The table holds calculated mean nearest-neighbour distance and density of states near the Fermi level. It covers 7 crystals that contain tellurium. The calculations used r2SCAN in GPAW 26.7.0.

| crystal | structure | mean nearest-neighbour distance (Å) | DOS within 0.2 eV of the Fermi level (states/eV per atom) |
|---|---|---|---|
| Mg2Cd2TeS3 | Pmmm | 2.702 | 0.1 |
| MgTe2 | P6_3/mmc | 2.834 | 0.1 |
| MgZn2Te3 | P-3m1 | 2.887 | 0.3 |
| ScTe | P6_3/mmc | 2.916 | 0.6 |
| Cd2TeS | R-3m | 2.838 | 0.2 |
| YTe | rock salt | 3.081 | 0.6 |
| GaSnTe2 | P4/mmm | 3.059 | 0.5 |

There is a positive tendency. Where the mean nearest-neighbour distance is larger, the density of states near the Fermi level is mostly higher too. Compare GaSnTe2 and ScTe. The mean nearest-neighbour distance of GaSnTe2 is larger: 3.059 Å against 2.916 Å. But its density of states near the Fermi level is lower: 0.5 states/eV per atom against 0.6 states/eV per atom. Of all entries, YTe has the largest mean nearest-neighbour distance: 3.081 Å. At the other end is Mg2Cd2TeS3, with 2.702 Å.